Here we compare 8 crystals of space group I4/mcm. For each one the table gives the mean nearest-neighbour distance and maximum zone-centre phonon frequency without LO shift. The values come from LDA calculations in the unnamed plane-wave code.

| crystal | mean nearest-neighbour distance (Å) | max. phonon at Γ, no LO shift (cm⁻¹) |
|---|---|---|
| Li2Au | 2.631 | 379.48 |
| Ba3HfO5 | 2.257 | 766.87 |
| AuPb2 | 2.980 | 140.59 |
| Ba3VO5 | 2.168 | 727.53 |
| Ba3GeO5 | 2.157 | 750.26 |
| Ta2Si | 2.570 | 441.29 |
| Ba3TiO5 | 2.190 | 775.70 |
| Cd2Au | 2.789 | 197.54 |

AuPb2 has the largest mean nearest-neighbour distance in the table, at 2.980 Å. Ba3GeO5 has the smallest, at 2.157 Å. As a rule, a higher maximum zone-centre phonon frequency without LO shift comes with a smaller mean nearest-neighbour distance. The rule is a tendency, not a law. An exception is Ba3HfO5 against Ba3VO5. Its maximum zone-centre phonon frequency without LO shift is higher (766.87 cm⁻¹ against 727.53 cm⁻¹), yet its mean nearest-neighbour distance is larger (2.257 Å against 2.168 Å). Ba3TiO5 and Ba3GeO5 also break the trend. Ba3TiO5 has the higher maximum zone-centre phonon frequency without LO shift, 775.70 cm⁻¹ against 750.26 cm⁻¹. Yet its mean nearest-neighbour distance is larger than that of Ba3GeO5, 2.190 Å against 2.157 Å.